Listed below are 11 crystals that contain gallium with their density, mean nearest-neighbour distance and elastic constant C11, all calculated with PBEsol in VASP 6.6.1.

```
crystal     structure  density (g/cm³)  mean nearest-neighbour distance (Å)  C11 (GPa)
Al4GaAs2P3        R3m            3.267                                 2.39        148
AlGa2As2P       I-4m2            4.395                                 2.41        143
ScAl2GaO6       P-3m1            4.405                                 1.90        339
GaIn5P6          P3m1            4.685                                 2.49        116
NaGaSe2          R-3m            4.868                                 2.70         96
ScGaO3            R3c            5.088                                 1.96        328
GaCdAsSe          R3m            5.534                                 2.50         96
Ga2InB2N5       I-4m2            6.010                                 1.78        426
TiGa           P4/mmm            6.473                                 2.77        211
AlGaIn2O4       P-3m1            6.638                                 2.04        287
KGaHg2          F-43m            8.519                                 3.18         30
```

Values of elastic constant C11 range from 30 GPa for KGaHg2 up to 426 GPa for Ga2InB2N5. As a rule, though not always, the entries with a higher elastic constant C11 show a smaller mean nearest-neighbour distance. Consider TiGa and GaIn5P6. Although the elastic constant C11 of TiGa is higher (211 GPa against 116 GPa), its mean nearest-neighbour distance is larger: 2.77 Å against 2.49 Å. Of the entries, 3 contain oxygen. Their mean elastic constant C11 is 318 GPa, against 158 GPa for the remainder.